## Crystals of space group P3m1 that contain selenium: lattice parameter a and elastic constant C12

The table lists the lattice parameter a and elastic constant C12 of 19 crystals of space group P3m1 that contain selenium, calculated with r2SCAN in GPAW 26.7.0.

\begin{tabular}{lrr}
\hline
crystal & a (Å) & C12 (GPa) \\
\hline
Cd3HgSeS3 & 4.21 & 49.88 \\
ZnCdSeS & 4.05 & 49.37 \\
Zn3HgSe2S2 & 3.98 & 49.30 \\
Zn2Cd2SeS3 & 4.00 & 47.91 \\
ZnHgSeS & 4.06 & 47.37 \\
Zn2Hg2SeS3 & 4.00 & 45.58 \\
HgCdSe2 & 4.36 & 44.43 \\
Zn3HgSe4 & 4.07 & 44.35 \\
ZnCdSe2 & 4.15 & 43.51 \\
Cd4TeSeS2 & 4.32 & 43.35 \\
ZnHgSe2 & 4.16 & 42.34 \\
Zn2CdSe3 & 4.10 & 41.44 \\
MgCdHgSe3 & 4.31 & 40.72 \\
ZnCd2Se3 & 4.21 & 40.45 \\
ZnCdHgSe3 & 4.22 & 39.13 \\
Hg3TeSeS & 4.41 & 38.26 \\
ZnCd2Te2Se & 4.42 & 34.04 \\
Pb3TeSeS & 4.40 & 26.58 \\
Sn3TeSeS & 4.27 & 24.43 \\
\hline
\end{tabular}

Of all entries, Cd3HgSeS3 has the highest elastic constant C12, at 49.88 GPa, and Sn3TeSeS the lowest, at 24.43 GPa. Across the table, elastic constant C12 and lattice parameter a mostly move in opposite directions, a higher elastic constant C12 usually meaning a smaller lattice parameter a.

Despite an elastic constant C12 of 44.43 GPa, higher than the 40.45 GPa of ZnCd2Se3, HgCdSe2 has a lattice parameter a of 4.36 Å, which is larger than the 4.21 Å of ZnCd2Se3. A further case is Cd3HgSeS3 against Zn2Hg2SeS3. With 49.88 GPa, Cd3HgSeS3 has the higher elastic constant C12 (against 45.58 GPa), but its lattice parameter a is larger, at 4.21 Å compared with 4.00 Å. Mean elastic constant C12: 33.33 GPa for the 5 crystals that contain tellurium, 44.70 GPa for the others.